# Crystals with the cubic perovskite structure: density, lattice parameter a and bulk modulus

With Quantum ESPRESSO, the density, lattice parameter a and bulk modulus were computed at the PBEsol level for 13 crystals with the cubic perovskite structure, which are collected in the following table.

| crystal | density (g/cm³) | a (Å) | bulk modulus (GPa) |
|---|---|---|---|
| CsBaH3 | 3.4 | 5.12 | 17.08 |
| RbPbBr3 | 4.4 | 5.85 | 21.44 |
| CsPbF3 | 5.9 | 4.81 | 44.73 |
| BaNaF3 | 4.8 | 4.21 | 62.43 |
| KCdF3 | 4.1 | 4.39 | 62.63 |
| SrHfSe3 | 6.1 | 5.16 | 68.72 |
| KMnF3 | 3.5 | 4.16 | 70.07 |
| RbMgF3 | 4.1 | 4.06 | 71.86 |
| KPdF3 | 4.4 | 4.23 | 79.99 |
| SrHfS3 | 5.0 | 4.92 | 82.39 |
| BaRuO3 | 7.5 | 3.98 | 171.77 |
| SrHfO3 | 7.5 | 4.11 | 172.70 |
| YCuO3 | 6.4 | 3.73 | 203.53 |

- A tendency is seen for the lattice parameter a to be smaller where the bulk modulus is higher.
- An exception to this tendency is SrHfS3: its bulk modulus is higher than that of BaNaF3 (82.39 GPa against 62.43 GPa), yet its lattice parameter a is larger (4.92 Å against 4.21 Å).
- Another exception is given by SrHfSe3 and CsPbF3. Although the bulk modulus of SrHfSe3 is higher than that of CsPbF3 (68.72 GPa against 44.73 GPa), the lattice parameter a of SrHfSe3 is larger (5.16 Å against 4.81 Å).